### Distance to the site's neighbours and substitution energy: results for point defects in crystals that contain niobium

This table holds distance to the site's neighbours and substitution energy for 7 point defects in crystals that contain niobium. The calculations used PBEsol as implemented in Quantum ESPRESSO.

| crystal | crystal structure | defect | mean distance to neighbours (Å) | substitution energy (eV) |
|---|---|---|---|---|
| KNb4O5F | P4/mmm | N-doped, cell of 33 atoms | 2.038 | 2.30 |
| LiNbO2 | P6_3/mmc | N-doped, cell of 32 atoms | 2.085 | 2.96 |
| NbCrN | P4/nmm | Ta-doped, cell of 24 atoms | 2.155 | −0.01 |
| HfNbN2 | P-6m2 | Ti-doped, cell of 36 atoms | 2.213 | −0.06 |
| Zr3NbC4 | R-3m | B-doped, cell of 32 atoms | 2.352 | 1.05 |
| ZrNb3C4 | R-3m | P-doped, cell of 32 atoms | 2.414 | 0.92 |
| TaNb5As3P3 | C2 | S-doped, cell of 36 atoms | 2.537 | −0.29 |

In distance to the site's neighbours, N-doped KNb4O5F sits at the bottom with 2.038 Å. S-doped TaNb5As3P3 sits at the top with 2.537 Å. Where the substitution energy is higher, the distance to the site's neighbours is usually smaller. Compare B-doped Zr3NbC4 and Ta-doped NbCrN. B-doped Zr3NbC4 has a higher substitution energy (1.05 eV, against −0.01 eV for Ta-doped NbCrN), but a larger distance to the site's neighbours (2.352 Å, against 2.155 Å). Defect energies are for neutral defects, with atoms exchanged with the pure elements.